The Fermi velocity, mean nearest-neighbour distance and density of states near the Fermi level of 6 crystals that contain niobium appear in the table that follows. They come from calculations with BLYP, carried out in VASP.

```json
[
  {"crystal": "ZrNbNi2 (Pm)", "mean Fermi velocity (×10⁵ m/s)": 1.82, "mean nearest-neighbour distance (Å)": 2.622, "DOS within 0.2 eV of the Fermi level (states/eV per atom)": 1.186},
  {"crystal": "Nb2AlN (R-3m)", "mean Fermi velocity (×10⁵ m/s)": 2.49, "mean nearest-neighbour distance (Å)": 2.398, "DOS within 0.2 eV of the Fermi level (states/eV per atom)": 0.721},
  {"crystal": "Nb2Ru (I4/mmm)", "mean Fermi velocity (×10⁵ m/s)": 3.76, "mean nearest-neighbour distance (Å)": 2.817, "DOS within 0.2 eV of the Fermi level (states/eV per atom)": 1.042},
  {"crystal": "ZrNbFe2 (Amm2)", "mean Fermi velocity (×10⁵ m/s)": 2.29, "mean nearest-neighbour distance (Å)": 2.616, "DOS within 0.2 eV of the Fermi level (states/eV per atom)": 1.316},
  {"crystal": "TaNbCN (P4/mmm)", "mean Fermi velocity (×10⁵ m/s)": 7.66, "mean nearest-neighbour distance (Å)": 2.254, "DOS within 0.2 eV of the Fermi level (states/eV per atom)": 0.443},
  {"crystal": "ZrNbIr2 (Amm2)", "mean Fermi velocity (×10⁵ m/s)": 3.46, "mean nearest-neighbour distance (Å)": 2.707, "DOS within 0.2 eV of the Fermi level (states/eV per atom)": 0.724}
]
```

As a general tendency, where the Fermi velocity is higher, the density of states near the Fermi level is lower. Compare Nb2Ru with Nb2AlN. The Fermi velocity of Nb2Ru is higher (3.76 ×10⁵ m/s against 2.49 ×10⁵ m/s), while its density of states near the Fermi level is higher (1.042 states/eV per atom against 0.721 states/eV per atom). Averaged over the 3 crystals that contain zirconium, the density of states near the Fermi level comes to 1.075 states/eV per atom, compared with 0.735 states/eV per atom for the rest. Of all the crystals listed, ZrNbFe2 has the highest density of states near the Fermi level (1.316 states/eV per atom) and TaNbCN the lowest (0.443 states/eV per atom).